## Calculated work function, density of states near the Fermi level and mean nearest-neighbour distance of films that contain barium

This section reports calculated work function, density of states near the Fermi level and mean nearest-neighbour distance for 13 films that contain barium. All values were obtained with PBEsol as implemented in GPAW 26.7.0.

| crystal | crystal structure | film | work function (eV) | DOS within 0.2 eV of the Fermi level (states/eV per atom) | mean nearest-neighbour distance (Å) |
|---|---|---|---|---|---|
| BaCu2As2(101) | – | 8 Å, As at the surface | 4.40 | 0.470 | 2.546 |
| Ba3Ca2Si10(11-20) | – | 10 Å, Ca at the surface | 3.96 | 0.371 | 2.719 |
| BaAl4(100) | I4/mmm | 13.6 Å | 3.50 | 0.365 | 2.830 |
| BaZn2Sn2(100) | P4/nmm | 4.7 Å | 3.46 | 0.391 | 2.808 |
| BaPtAs(001) | P2_13 | 6.7 Å | 3.39 | 0.328 | 2.655 |
| BaAlSi(11-20) | P-6m2 | 8.6 Å | 3.35 | 0.607 | 2.784 |
| BaSrAlGa3(11-20) | P3m1 | 6.6 Å | 3.32 | 0.686 | 2.827 |
| Ba5Mg3In2Ge5(100) | – | 12 Å, In at the surface | 3.27 | 0.371 | 2.998 |
| Ba6SiGe3As2(010) | – | 8 Å, As at the surface | 3.17 | 0.923 | 2.960 |
| BaSrSi4(100) | I-4m2 | 9.0 Å | 3.00 | 0.391 | 2.617 |
| BaSi(001) | Cmcm | 10.2 Å | 2.58 | 0.781 | 2.873 |
| KBaSr2(010) | – | 13 Å, K at the surface | 2.37 | 1.159 | 4.080 |
| Ba2P(10-11) | R-3m | 15.6 Å | 2.01 | 0.591 | 3.090 |

A larger mean nearest-neighbour distance mostly goes together with a smaller work function in this table. One departure from the trend concerns BaAl4(100) and BaSrSi4(100). With a mean nearest-neighbour distance of 2.830 Å, BaAl4(100) lies above BaSrSi4(100) at 2.617 Å, but its work function, 3.50 eV, is larger than that of BaSrSi4(100), 3.00 eV.

Of the crystals in the table, BaCu2As2(101) has the largest work function at 4.40 eV, and Ba2P(10-11) the smallest at 2.01 eV. Dividing the table into the 3 crystals that contain arsenic and the remainder gives mean work functions of 3.65 eV and 3.08 eV, respectively.